# Calculated minimum direct gaps of crystals that contain selenium

I used the unnamed code with r2SCAN+D4 to calculate the minimum direct gaps for 12 crystals that contain selenium. The table gives the values I obtained. For the geometry of each crystal I used structures relaxed earlier with r2SCAN. I added the mean atomic mass for comparison. It is taken from the formula and is not an output of the calculations.

| crystal | mean atomic mass (u) | minimum direct gap (eV) |
|---|---|---|
| Cd5Hg2Te6Se (Imm2) | 129.1 | 0.5 |
| CdSe (R3m) | 95.7 | 1.1 |
| ZnCd2Se3 (Cc) | 87.9 | 1.2 |
| Cd3SeS2 (P-3m1) | 80.1 | 1.0 |
| ZnGaAgSe3 (Cm) | 80.0 | 0.6 |
| AlGaCdSe4 (I-4) | 75.0 | 2.4 |
| ZnGaCuSe3 (Cm) | 72.6 | 0.4 |
| ZnSe (wurtzite) | 72.2 | 1.9 |
| ZnAlGaSe4 (I-4) | 68.3 | 2.5 |
| MgZnSe2 (P3m1) | 61.9 | 2.2 |
| Zn2SeS (R3m) | 60.4 | 2.1 |
| Zn2BeSe2S (P3m1) | 55.0 | 2.5 |

Crystals with a higher mean atomic mass mostly have a smaller minimum direct gap, though this is a tendency and not a strict rule. An example that breaks the pattern is CdSe compared with ZnGaCuSe3. Its mean atomic mass (95.7 u) is higher than that of ZnGaCuSe3 (72.6 u), and still its minimum direct gap (1.1 eV) is larger than the 0.4 eV of ZnGaCuSe3. Likewise, ZnCd2Se3 has a higher mean atomic mass than ZnGaAgSe3 (87.9 u and 80.0 u), while the minimum direct gap I calculated for ZnCd2Se3, 1.2 eV, is larger than the 0.6 eV I got for ZnGaAgSe3. The mean atomic mass is almost equal for ZnGaCuSe3 (72.6 u) and ZnSe (72.2 u). Their minimum direct gap, however, differs clearly: 0.4 eV for ZnGaCuSe3 and 1.9 eV for ZnSe.